## Comparing elastic constant C11, Young's modulus and elastic constant C44 across crystals of four elements

Here, 13 crystals of four elements are listed with their elastic constant C11, Young's modulus and elastic constant C44. Each value was computed with PET-OMAD-S in UPET 0.3.1.

```
crystal       structure  C11 (GPa)  Young's modulus (GPa)  C44 (GPa)
Li2CuPS4            I-4       65.2                     48      29.62
LiIn2CuS4           I-4       67.6                     53      28.84
CaPb3Se2S2         R-3m       83.5                     67      42.55
LiBe2GeSn        P4/nmm       85.9                     59      15.84
GaInSbP3           P3m1       88.2                     40      27.12
ZnCd3SeS3           R3m       92.3                     54      17.27
ScZnAlPd          F-43m      133.2                     97      62.15
Lu4Ag2AuIr         R-3m      152.1                     96      31.98
Si2GeSnC2         I-4m2      204.0                    179      94.05
ZrPd12Si3Ge2        P-6      234.2                     87      73.75
YSc2InN4         I4/mmm      333.0                    289     117.07
NbW3Si7Ge          I4mm      418.8                    364     156.12
HfNb3CN3          Pm-3m      614.5                    398     114.04
```

The highest Young's modulus in the table belongs to HfNb3CN3 (398 GPa). The lowest Young's modulus belongs to GaInSbP3 (40 GPa). When the elastic constant C11 is higher, the Young's modulus is usually higher too. One exception can be seen when GaInSbP3 is compared with LiIn2CuS4. GaInSbP3 has the higher elastic constant C11, 88.2 GPa against 67.6 GPa. But its Young's modulus is lower, 40 GPa against 53 GPa.